Films that contain magnesium, with mean nearest-neighbour distance and surface energy

We calculated the mean nearest-neighbour distance and surface energy of 17 films that contain magnesium with rigid-ion Morse, using LAMMPS 22 Jul 2025. The table collects the results.

| crystal | crystal structure | film | mean nearest-neighbour distance (Å) | surface energy (J/m²) |
|---|---|---|---|---|
| MgNi2O3(10-10) | P-3m1 | 10.3 Å | 1.99 | 2.921 |
| Mg3Zn2O5(100) | C2/m | 17.3 Å | 2.03 | 2.776 |
| Mg2ZnO3(100) | P2_1/m | 5.1 Å | 1.92 | 2.549 |
| Mg4ZnO5(110) | C2/m | 11.3 Å | 2.02 | 2.312 |
| MgZnO2(11-20) | R-3m | 7.4 Å | 2.03 | 1.977 |
| MgGeO3(10-11) | R-3 | 12.3 Å | 1.84 | 1.930 |
| Mg2SiO4(010) | Pbam | 4.4 Å | 1.83 | 1.844 |
| MgTiO3(11-20) | R-3 | 10.2 Å | 1.89 | 1.774 |
| MgO(001) | Pm-3n | 3.8 Å | 1.95 | 1.601 |
| Li2MgZrO4(100) | I-4m2 | 4.2 Å | 2.06 | 1.315 |
| MgZn2O3(010) | Imm2 | 9.7 Å | 1.93 | 1.284 |
| MgZn5O6(10-10) | P31m | 14.6 Å | 1.95 | 1.275 |
| MgZn3O4(11-20) | P3m1 | 8.1 Å | 1.94 | 1.270 |
| Mg3ZnO4(11-20) | P3m1 | 6.4 Å | 1.94 | 1.248 |
| Mg5ZnO6(100) | C2/m | 6.4 Å | 2.11 | 1.104 |
| MgSnO3(0001) | R-3 | 14.1 Å | 2.01 | 0.981 |
| MgSiO3(100) | C2/m | 6.2 Å | 1.71 | 0.865 |

The mean nearest-neighbour distance ranges from 1.71 Å for MgSiO3(100) up to 2.11 Å for Mg5ZnO6(100). The surface energy and the mean nearest-neighbour distance vary here without any clear connection.